12 films that contain silicon listed. Their work function and density of states near the Fermi level were calculated with RPBE, run in SIESTA. Before these runs, all structures were relaxed with PBEsol.

```
crystal            crystal structure                    film  work function (eV)  DOS within 0.2 eV of the Fermi level (states/eV per atom)
GaNi6Si(111)                       –  8 Å, Si at the surface                4.43                                                       1.00
La2CuAgSi2(11-20)              P-6m2                   6.4 Å                3.15                                                       0.79
Mn2CdSi(110)                  P4/mmm                   7.7 Å                3.97                                                       0.73
CoSi2(111)                  fluorite                   9.2 Å                5.00                                                       0.70
WMoSi3Ge(010)                   Amm2                   6.8 Å                4.03                                                       0.64
WMoSi4(100)                     C2/m                   7.8 Å                4.33                                                       0.51
W2MoSi6(100)                    C2/m                   7.8 Å                4.33                                                       0.51
HfTiSi2(100)                  Pmn2_1                   5.5 Å                3.57                                                       0.51
NiRuSi2(110)                  P4/mmm                   4.1 Å                4.69                                                       0.43
W3Si4Ge2(100)                   C2/m                   6.0 Å                4.73                                                       0.39
ZrSi(110)                  NiAs type                   9.6 Å                3.97                                                       0.38
NiSi2(111)                  fluorite                  15.6 Å                4.42                                                       0.31
```

For density of states near the Fermi level, GaNi6Si(111) is at the top with 1.00 states/eV per atom and NiSi2(111) at the bottom with 0.31 states/eV per atom. In this table, work function does not track density of states near the Fermi level in any visible way.